In this round I calculated net spin moment per atom outside the frozen 4f shells, formation energy and volume per atom for 8 crystals that contain praseodymium using VASP with PBE, and I list the values here. The mean atomic mass in the table is not a calculated result. It follows directly from the formula of each crystal.

```
crystal      structure  mean atomic mass (u)  net moment per atom, without frozen 4f (μB)  formation energy (eV/atom)  volume per atom (Å³)
Pr6Mg15Fe8C      Fm-3m                    56                                         0.71                       0.267                  21.2
PrTl2Ni9          R-3m                    90                                         0.00                      -0.041                  14.4
Pr2Al2Co15        R-3m                    64                                         1.04                      -0.109                  13.3
Pr4Mn3Ge16      P4/mmm                    82                                         0.10                      -0.305                  19.4
PrNi2Bi2        P4/nmm                   135                                         0.00                      -0.340                  22.2
Pr3CoGe2          Pnma                   104                                         0.00                      -0.639                  24.9
Pr2NiPd2Ge5       Ibam                    92                                         0.00                      -0.706                  19.0
PrCo8P5           Pmmn                    55                                         0.02                      -0.722                  12.2
```

The mean atomic mass of Pr6Mg15Fe8C, 56 u, is close to that of PrCo8P5, 55 u. The net spin moment per atom outside the frozen 4f shells is not, since I get 0.71 μB and 0.02 μB. Broadly, a crystal with a higher mean atomic mass has a smaller net spin moment per atom outside the frozen 4f shells in these results. I note an exception in Pr2Al2Co15 compared with PrCo8P5: its mean atomic mass is higher (64 u versus 55 u), while its net spin moment per atom outside the frozen 4f shells is larger (1.04 μB versus 0.02 μB). The mean net spin moment per atom outside the frozen 4f shells differs between the two groups, at 0.00 μB for the 3 crystals that contain nickel and 0.37 μB for all others.